## Calculated shear modulus, c-axis phonon-limited resistivity at 300 K and electron–phonon coupling constant of crystals that contain carbon

Using the unnamed code, PBEsol calculations were carried out for 8 crystals that contain carbon. The table holds their calculated shear modulus, c-axis phonon-limited resistivity at 300 K and electron–phonon coupling constant.

```
crystal             shear modulus (GPa)  c-axis phonon-limited resistivity at 300 K (μΩ cm)  electron–phonon coupling λ
HfAlWC (P-6m2)                      119                                                98.2                        0.80
Zr2PC (P-3m1)                        69                                                94.3                        1.27
Nb2AlC (P6_3/mmc)                   124                                                56.5                        0.36
ZrTaAlC (P-6m2)                     110                                                46.5                        0.41
Hf2Nb2C3 (I4/mmm)                   136                                                39.0                        0.81
TaNbMoC2 (R3m)                      151                                                18.6                        0.73
HfTaNb2C4 (P4/mmm)                  220                                                17.6                        0.69
HfTi2C3 (P-3m1)                     184                                                13.0                        0.21
```

The shear modulus mostly fell as the c-axis phonon-limited resistivity at 300 K rose across the table. HfAlWC (c-axis phonon-limited resistivity at 300 K 98.2 μΩ cm, shear modulus 119 GPa) and Zr2PC (c-axis phonon-limited resistivity at 300 K 94.3 μΩ cm, shear modulus 69 GPa) did not fit: the crystal with the higher c-axis phonon-limited resistivity at 300 K had the higher shear modulus. HfTaNb2C4 had the highest shear modulus, at 220 GPa, and Zr2PC the lowest, at 69 GPa. The mean shear modulus was 165 GPa for the 4 crystals that contain hafnium and 114 GPa for all other entries.

Not all of these crystals are necessarily obtainable in practice, and some are purely hypothetical. Calculations of this kind did not settle that question.